Below we give the lattice parameter a and density for 8 crystals with the cubic perovskite structure, as calculated with LDA in VASP. We derive the mean atomic mass from each formula, independently of the calculations.

```
crystal  mean atomic mass (u)  a (Å)  density (g/cm³)
KMgF3                    24.1  3.892             3.39
KCaF3                    27.2  4.328             2.79
LiNbO3                   29.6  3.898             4.14
LaMgO3                   42.2  3.851             6.14
LaCoO3                   49.2  3.727             7.89
FePbO3                   62.2  3.764             9.68
BaBiO3                   78.9  4.324             8.10
HfPbO3                   86.7  4.074            10.65
```

KCaF3 has the largest lattice parameter a in the table (4.328 Å), and LaCoO3 has the smallest lattice parameter a (3.727 Å). We find no clear trend linking the density to the lattice parameter a across these crystals.